Calculated gap between filled and empty levels, distance to the site's neighbours and change in volume per atom for point defects in crystals that contain tantalum

This table holds gap between filled and empty levels, distance to the site's neighbours and change in volume per atom for 11 point defects in crystals that contain tantalum. The values come from PBE calculations run in VASP 6.6.1.

```
crystal	crystal structure	defect	gap between filled and empty levels (eV)	mean distance to neighbours (Å)	change in volume (%)
Ta3Al3N8	R-3m	P-doped, cell of 28 atoms	0.290	2.3150	4.017
Li5TaO5	C2/m	10% F	0.000	2.1997	1.456
Ta2O5	Cmmm	5% F	0.000	2.2363	0.901
LiTaO3	R3c	Nb-doped, cell of 40 atoms	3.615	2.0107	0.019
NaLiTa2O6	R3	Nb-doped, cell of 40 atoms	3.291	2.0089	0.001
LaTi2TaO8	I-4m2	Ga-doped, cell of 36 atoms	0.000	1.8828	-0.316
TaNbAsP	Pc	Mo-doped, cell of 32 atoms	0.000	2.5569	-0.546
TaNbN2	Imm2	Ti-doped, cell of 36 atoms	0.000	2.2249	-0.636
Y2TaNbO8	C2	Al-doped, cell of 24 atoms	3.459	2.4555	-1.281
Y3TaO7	Cmcm	16.7% Zr	0.212	2.3229	-2.592
YTaO4	C2/c	25% Ti	0.193	2.2708	-3.587
```

The gaps between filled and empty levels do not follow the changes in volume per atom in any recognisable pattern. For the 3 crystals that contain lithium, the mean gap between filled and empty levels is 2.302 eV. For all other crystals it is 0.519 eV.